# Computed band gap and effective electron mass for crystals that contain oxygen

For 14 crystals that contain oxygen I calculated band gap and effective electron mass with r2SCAN+rVV10. The runs were done in VASP, and the results are in the table. All calculations use structures relaxed previously with r2SCAN.

```
crystal,band gap (eV),electron mass (mₑ)
Y12SiO20 (I23),3.4,3.06
ThTi2O6 (C2/c),3.7,2.98
TiRuO3 (R3c),0.6,1.42
La2AlBiO6 (C2/m),2.7,1.10
La2LuAlO6 (C2/m),4.2,1.04
TaAl2SbO8 (P2),4.0,0.80
LaAl2BiO6 (P4/nbm),3.4,0.58
Pb4TeSO10 (Cm),2.1,0.55
Bi2TeO6 (Cmce),2.0,0.47
Mg2SiGeO6 (Cc),4.1,0.44
ScTaN2O (Cmmm),1.8,0.43
YAlO3 (P6_3/mmc),4.3,0.41
Zr3GeO8 (Pmmm),1.9,0.38
In2O3 (P3_121),0.8,0.14
```

Effective electron mass ranges from 0.14 mₑ for In2O3 to 3.06 mₑ for Y12SiO20. Sorted by effective electron mass, the band gap values are scattered without a clear pattern.

Caveat: the calculations say nothing about synthesis. Some of these crystals exist only on paper.